For 6 crystals of four elements, the effective hole mass, band gap and effective electron mass were calculated with TPSS using VASP, and the results are given below. The crystal structures had been relaxed with PBE before these calculations. Unlike the other columns, the mean atomic mass was obtained from the formula alone.

```
crystal     structure  hole mass (mₑ)  mean atomic mass (u)  band gap (eV)  electron mass (mₑ)
LuYAl2O6        P-3m1            1.17                 41.38           3.65                 0.4
Mg3Zn5Se7S         Pm            0.37                 61.54           1.81                 0.1
ZrHf2MoO8        Amm2            1.76                 56.01           0.99                 1.2
MgMnSeS          Pmm2            0.48                 47.57           1.09                 1.5
Ag6BiSbSe6         R3            0.48                103.70           0.74                 0.4
LaFe2BiO6          R3            2.11                 55.56           0.50                 2.1
```

Crystals with a larger effective electron mass mostly had a larger effective hole mass as well. MgMnSeS and LuYAl2O6 did not follow this tendency. MgMnSeS had the larger effective electron mass of the two (1.5 mₑ against 0.4 mₑ), but its effective hole mass of 0.48 mₑ was smaller than the 1.17 mₑ of LuYAl2O6. The calculated effective hole mass was largest for LaFe2BiO6 (2.11 mₑ) and smallest for Mg3Zn5Se7S (0.37 mₑ). The 3 crystals that contain selenium had a mean effective hole mass of 0.44 mₑ, the others one of 1.68 mₑ. The calculations did not settle whether every crystal listed can be made. Some are known only on paper.